**Calculated defect formation energy and density of states near the Fermi level for point defects in crystals that contain nitrogen**

In this section we compare 9 point defects in crystals that contain nitrogen. With PBEsol in VASP 6.6.1, we calculate their defect formation energy and density of states near the Fermi level, which the table lists.

```
crystal   crystal structure                                                                                     defect  defect formation energy (eV)  DOS within 0.4 eV of the Fermi level (states/eV per atom)
CrMoN2             P6_3/mmc                                                               Cr vacancy, cell of 31 atoms                           0.5                                                       0.53
ZrTi5N6                C2/m                                        N vacancy (next to 5 Ti and 1 Zr), cell of 35 atoms                           2.9                                                       0.40
Ti5NbN6                C2/m                                                           C interstitial, cell of 37 atoms                           5.4                                                       0.40
TaMoN2                P-3m1                                                               Mo vacancy, cell of 35 atoms                           1.3                                                       0.33
Ti6CN5                 P2/m                                                 Ti vacancy (site 3 of 4), cell of 23 atoms                           5.1                                                       0.31
ZrTi2CN2               I4mm                                         Ti vacancy (next to 4 C and 2 N), cell of 29 atoms                           6.1                                                       0.28
ZrHfN2                P-6m2                                                           H interstitial, cell of 37 atoms                           0.6                                                       0.23
Zr2CN                  Pmmm  Zr vacancy (next to 2 C and 4 N), +3% biaxial strain in the (100) plane, cell of 31 atoms                           5.5                                                       0.21
Al6PN5                 P3m1                                                          Li interstitial, cell of 37 atoms                           1.3                                                       0.14
```

The density of states near the Fermi level does not follow the defect formation energy in any clear way here. For the defect formation energy, we find a mean of 5.6 eV among the 3 crystals that contain carbon and a mean of 2.0 eV among the others.

The defect formation energy ranges from 0.5 eV for the Cr vacancy in CrMoN2 up to 6.1 eV for the Ti vacancy in ZrTi2CN2. The C interstitial in Ti5NbN6 and the Zr vacancy in Zr2CN have nearly the same defect formation energy (5.4 eV and 5.5 eV), but their densities of states near the Fermi level differ clearly (0.40 states/eV per atom and 0.21 states/eV per atom). The defect energies assume neutral defects and atoms exchanged with the pure elements.